### Computed Fermi velocity, bulk modulus and Poisson's ratio across elemental crystals

Here are 6 elemental crystals with their Fermi velocity, bulk modulus and Poisson's ratio, all calculated with vdW-DF-C09 in SIESTA.

| crystal | mean Fermi velocity (×10⁵ m/s) | bulk modulus (GPa) | Poisson's ratio |
|---|---|---|---|
| Ir (fcc) | 7.9 | 365.1 | 0.242 |
| Rh (fcc) | 6.1 | 292.5 | 0.257 |
| Mo (bcc) | 8.0 | 283.9 | 0.300 |
| Co (fcc) | 3.7 | 254.6 | 0.301 |
| Pd (fcc) | 2.9 | 205.4 | 0.381 |
| Pt (fcc) | 4.3 | 279.5 | 0.405 |

- Of all the crystals here, Mo comes out with the highest Fermi velocity (8.0 ×10⁵ m/s), while Pd has the lowest (2.9 ×10⁵ m/s).
- On the whole, the Fermi velocity rises with the bulk modulus: where the bulk modulus is higher, the Fermi velocity tends to be higher too.
- Against this tendency, Ir has a higher bulk modulus than Mo (365.1 GPa against 283.9 GPa) and yet a lower Fermi velocity (7.9 ×10⁵ m/s against 8.0 ×10⁵ m/s).
- Nearly the same bulk modulus, 283.9 GPa for Mo and 279.5 GPa for Pt, comes here with clearly different values of Fermi velocity: 8.0 ×10⁵ m/s and 4.3 ×10⁵ m/s.